Results for crystals that contain zirconium: formation energy, minimum direct gap and mean nearest-neighbour distance

The calculations used LDA as implemented in SIESTA 5.4.2. They were carried out for 8 crystals that contain zirconium. The table gives the resulting formation energy, minimum direct gap and mean nearest-neighbour distance.

```json
[
  {"crystal": "ZrSiC2 (P3m1)", "formation energy (eV/atom)": -0.06, "minimum direct gap (eV)": 0.686, "mean nearest-neighbour distance (Å)": 1.975},
  {"crystal": "ZrO2 (Pca2_1)", "formation energy (eV/atom)": -4.02, "minimum direct gap (eV)": 3.914, "mean nearest-neighbour distance (Å)": 2.058},
  {"crystal": "ZrRuN2 (C2/m)", "formation energy (eV/atom)": -1.36, "minimum direct gap (eV)": 0.455, "mean nearest-neighbour distance (Å)": 2.129},
  {"crystal": "SrZrO3 (P4/mbm)", "formation energy (eV/atom)": -3.80, "minimum direct gap (eV)": 3.306, "mean nearest-neighbour distance (Å)": 2.172},
  {"crystal": "ZrSnPb2O6 (P4/mmm)", "formation energy (eV/atom)": -2.23, "minimum direct gap (eV)": 2.337, "mean nearest-neighbour distance (Å)": 2.204},
  {"crystal": "SrCaZr2O6 (P4/mmm)", "formation energy (eV/atom)": -3.68, "minimum direct gap (eV)": 3.509, "mean nearest-neighbour distance (Å)": 2.206},
  {"crystal": "Zr2SnPbO6 (P4/mmm)", "formation energy (eV/atom)": -2.80, "minimum direct gap (eV)": 1.986, "mean nearest-neighbour distance (Å)": 2.223},
  {"crystal": "Zr2BrN2Cl (R3m)", "formation energy (eV/atom)": -2.29, "minimum direct gap (eV)": 2.011, "mean nearest-neighbour distance (Å)": 2.340}
]
```

The table shows a tendency. A larger minimum direct gap usually comes with a lower formation energy. ZrSnPb2O6 does not fit this pattern when set beside Zr2SnPbO6. Its minimum direct gap is larger, 2.337 eV against 1.986 eV. Its formation energy is higher, -2.23 eV/atom against -2.80 eV/atom. ZrSiC2 has the highest formation energy of the table, -0.06 eV/atom. ZrO2 has the lowest, -4.02 eV/atom. Taken together, the 5 crystals that contain oxygen average -3.31 eV/atom in formation energy. The remaining crystals average -1.24 eV/atom.